This table covers maximum zone-centre phonon frequency without LO shift, shear modulus and elastic constant C11 for 16 crystals of space group I-4m2. The numbers come from calculations. They were run in SevenNet with SevenNet-l3i5.

```json
[
  {"crystal": "CdHg2Te2Se", "max. phonon at Γ, no LO shift (cm⁻¹)": 144.00, "shear modulus (GPa)": 12.32, "C11 (GPa)": 58.47},
  {"crystal": "Be4HgTe5", "max. phonon at Γ, no LO shift (cm⁻¹)": 462.42, "shear modulus (GPa)": 20.29, "C11 (GPa)": 74.44},
  {"crystal": "MgZn2Se3", "max. phonon at Γ, no LO shift (cm⁻¹)": 294.53, "shear modulus (GPa)": 17.64, "C11 (GPa)": 80.05},
  {"crystal": "Ge4Sn", "max. phonon at Γ, no LO shift (cm⁻¹)": 220.78, "shear modulus (GPa)": 20.04, "C11 (GPa)": 83.30},
  {"crystal": "In3As2P", "max. phonon at Γ, no LO shift (cm⁻¹)": 309.75, "shear modulus (GPa)": 24.89, "C11 (GPa)": 85.15},
  {"crystal": "Zn5TeS4", "max. phonon at Γ, no LO shift (cm⁻¹)": 295.17, "shear modulus (GPa)": 23.82, "C11 (GPa)": 99.70},
  {"crystal": "Al3As2P", "max. phonon at Γ, no LO shift (cm⁻¹)": 410.84, "shear modulus (GPa)": 34.52, "C11 (GPa)": 128.68},
  {"crystal": "GaCu2IN2", "max. phonon at Γ, no LO shift (cm⁻¹)": 408.81, "shear modulus (GPa)": 26.30, "C11 (GPa)": 158.26},
  {"crystal": "ScCu2IN2", "max. phonon at Γ, no LO shift (cm⁻¹)": 497.99, "shear modulus (GPa)": 28.65, "C11 (GPa)": 172.63},
  {"crystal": "NdFeCoGe2", "max. phonon at Γ, no LO shift (cm⁻¹)": 282.66, "shear modulus (GPa)": 48.67, "C11 (GPa)": 191.55},
  {"crystal": "LaNbSi2O8", "max. phonon at Γ, no LO shift (cm⁻¹)": 1003.83, "shear modulus (GPa)": 52.60, "C11 (GPa)": 279.96},
  {"crystal": "HfGeO4", "max. phonon at Γ, no LO shift (cm⁻¹)": 698.73, "shear modulus (GPa)": 55.44, "C11 (GPa)": 283.72},
  {"crystal": "LuNbSiGeO8", "max. phonon at Γ, no LO shift (cm⁻¹)": 987.07, "shear modulus (GPa)": 85.69, "C11 (GPa)": 356.95},
  {"crystal": "ScTaSi2O8", "max. phonon at Γ, no LO shift (cm⁻¹)": 1007.86, "shear modulus (GPa)": 99.92, "C11 (GPa)": 402.19},
  {"crystal": "Hf2NbMoN4", "max. phonon at Γ, no LO shift (cm⁻¹)": 562.71, "shear modulus (GPa)": 68.77, "C11 (GPa)": 467.58},
  {"crystal": "Zr2HfNbN4", "max. phonon at Γ, no LO shift (cm⁻¹)": 512.54, "shear modulus (GPa)": 108.52, "C11 (GPa)": 486.46}
]
```

Compare the shear modulus with the elastic constant C11. Crystals with a higher shear modulus mostly have a higher elastic constant C11 too. This is a tendency, not a rule. Be4HgTe5 and MgZn2Se3 break this trend. Be4HgTe5 has the higher shear modulus of the two, 20.29 GPa against 17.64 GPa. Yet its elastic constant C11 is lower: 74.44 GPa against 80.05 GPa. Split the table into two groups. The 4 crystals that contain niobium have a mean elastic constant C11 of 397.74 GPa. The rest average 151.51 GPa.